We calculated the band gaps of 12 crystals of space group Pnma that contain sulfur with PBEsol, using GPAW 26.7.0. The results are collected in the table. The mean atomic mass in the table is not a result of the calculations. It follows directly from the formula. Band gaps calculated with PBEsol are usually smaller than measured ones.

```
crystal  mean atomic mass (u)  band gap (eV)
CsSO2F                   43.2          4.576
Li2S                     15.3          3.741
MgAl2S4                  29.5          2.934
K2S                      36.8          2.350
Cs2S                     99.3          2.231
TiSO5                    22.8          2.205
LaScS3                   56.0          1.581
Sc2PbS4                  60.8          1.516
Lu2S3                    89.2          0.435
Sn2S3                    66.7          0.396
AgAsS                    71.6          0.000
AuAsS                   101.3          0.000
```

As a rule, the band gap is smaller where the mean atomic mass is higher, though the rule is not strict. One exception is CsSO2F. Its mean atomic mass is higher than that of TiSO5 (43.2 u against 22.8 u), and still its band gap, at 4.576 eV, is larger than that of TiSO5, at 2.205 eV.